# Calculated volume per atom and density of crystals of space group Fm-3m

This table reports calculated volume per atom and density for 11 crystals of space group Fm-3m. The calculations were made with PET-MAD-S 1.6 in UPET. The mean atomic mass is fixed by the formula of each crystal and is therefore not a calculated result.

\begin{tabular}{lrrr}
\hline
crystal & volume per atom (Å³) & density (g/cm³) & mean atomic mass (u) \\
\hline
K2PtH6 & 14.81 & 3.479 & 31.04 \\
Sr2LiReO6 & 12.07 & 6.388 & 46.44 \\
TaAlGe2O6 & 11.31 & 6.593 & 44.92 \\
BaSrHf2O6 & 14.26 & 7.895 & 67.79 \\
YF3 & 10.54 & 5.747 & 36.48 \\
Cs2SnF6 & 21.29 & 4.321 & 55.39 \\
Si3Sn & 17.66 & 4.770 & 50.74 \\
K2TeBr6 & 34.43 & 3.672 & 76.14 \\
K2HgBiF6 & 21.26 & 4.699 & 60.18 \\
Cs2ZrCl6 & 32.11 & 3.274 & 63.30 \\
Cs2SnPbBr6 & 40.55 & 4.387 & 107.12 \\
\hline
\end{tabular}

As a tendency, the volume per atom and the density run in opposite directions: the crystals whose volume per atom is larger mostly have a density that is lower. BaSrHf2O6 does not fit this tendency: its volume per atom is larger than that of YF3 (14.26 Å³ against 10.54 Å³), yet its density is higher (7.895 g/cm³ against 5.747 g/cm³). Density is mean atomic mass over volume per atom, so the larger volume per atom of BaSrHf2O6 is outweighed by its mean atomic mass of 67.79 u, compared with 36.48 u for YF3. This makes BaSrHf2O6 the denser crystal.